We calculated the distance to the site's neighbours and substitution energy of 12 arsenic-doped crystals using r2SCAN as implemented in the unnamed code. The table below collects the values.

```
crystal       crystal structure                      defect  mean distance to neighbours (Å)  substitution energy (eV)
ZrSiO4                   I4_1/a  As-doped, cell of 24 atoms                           2.2481                      9.38
Ni3Pd2Pt3Si4                 Pm  As-doped, cell of 24 atoms                           2.4781                      1.25
GaN                 zinc blende  As-doped, cell of 54 atoms                           2.2361                      3.47
Ta2O5                      Cmmm  As-doped, cell of 28 atoms                           2.4489                      6.96
Ga2TeS2                  I4_1md  As-doped, cell of 30 atoms                           2.4437                      1.28
IrGe4                    P3_121  As-doped, cell of 30 atoms                           2.5593                     -0.21
Ge7Pb                      Pmm2  As-doped, cell of 32 atoms                           2.6337                      0.20
Cu2ZnSnS4                   I-4  As-doped, cell of 32 atoms                           2.5297                      3.79
MgGeN2                   Pna2_1  As-doped, cell of 32 atoms                           2.3630                      2.81
In3Au2Sn                    R3m  As-doped, cell of 24 atoms                           2.8342                      0.58
Bi3SbSe3                 P2_1/m  As-doped, cell of 28 atoms                           2.9480                      0.66
KZn2BBr2O3                  R32  As-doped, cell of 36 atoms                           2.0291                      5.85
```

Broadly, the crystals with the higher substitution energies were those with the smaller distances to the site's neighbours. Not every pair followed this tendency. As-doped Ta2O5 had the higher substitution energy (6.96 eV against 3.47 eV for As-doped GaN), yet its distance to the site's neighbours was larger: 2.4489 Å against 2.2361 Å. As-doped Cu2ZnSnS4 and As-doped Ga2TeS2 likewise went against the trend. With 3.79 eV, As-doped Cu2ZnSnS4 had a higher substitution energy than As-doped Ga2TeS2 with 1.28 eV, while the distance to the site's neighbours of As-doped Cu2ZnSnS4, 2.5297 Å, was larger than that of As-doped Ga2TeS2, 2.4437 Å.

Here the defects were neutral. Atoms added or removed were exchanged with the pure elements, and the energies reflect that.